The table below lists the work function and mean nearest-neighbour distance of 16 films that contain titanium. All values were calculated with PBEsol in the unnamed code.

| crystal | crystal structure | film | work function (eV) | mean nearest-neighbour distance (Å) |
|---|---|---|---|---|
| Ti2N(101) | rutile | 7.7 Å | 3.04 | 2.0147 |
| Ti2Al7Cu9(100) | – | 9 Å, Ti at the surface | 3.74 | 2.4671 |
| Ti9N2O7(10-11) | – | 7 Å, N at the surface | 3.78 | 1.9396 |
| Ti2In5(100) | P4/mbm | 14.9 Å | 3.87 | 2.9000 |
| TiSiGe(100) | Fdd2 | 3.7 Å | 3.99 | 2.4852 |
| Hf2Ti3W5C10(11-20) | – | 8 Å, Hf at the surface | 4.10 | 2.0861 |
| Hf2Ti2Si6GeSn(100) | – | 9 Å, Sn at the surface | 4.11 | 2.5655 |
| HfTiSi4(110) | F222 | 8.4 Å | 4.16 | 2.5295 |
| Ti2TaVSi4(010) | – | 10 Å, V at the surface | 4.31 | 2.4501 |
| TiPdGe(10-10) | P-62m | 7.6 Å | 4.35 | 2.5319 |
| Ti3MnB2C2(100) | – | 9 Å, Mn at the surface | 4.43 | 1.9631 |
| TiC(001) | – | 13 Å, Ti at the surface | 4.60 | 2.1080 |
| TiPtSi(010) | Pnma | 7.6 Å | 4.73 | 2.4426 |
| TiIrSi2(100) | – | 8 Å, Ir at the surface | 4.76 | 2.4287 |
| Ti2FeRu(110) | – | 8 Å, Ru at the surface | 4.77 | 2.5238 |
| TiPt3(111) | Cu3Au type | 9.0 Å | 5.35 | 2.6251 |

At 2.9000 Å, Ti2In5(100) tops the table in mean nearest-neighbour distance, while Ti9N2O7(10-11) sits at the bottom with 1.9396 Å. There is no clear trend linking the mean nearest-neighbour distance to the work function in this set. With a mean nearest-neighbour distance of 2.4671 Å, Ti2Al7Cu9(100) is close to TiPtSi(010) at 2.4426 Å. Their work functions are not close, though, at 3.74 eV and 4.73 eV.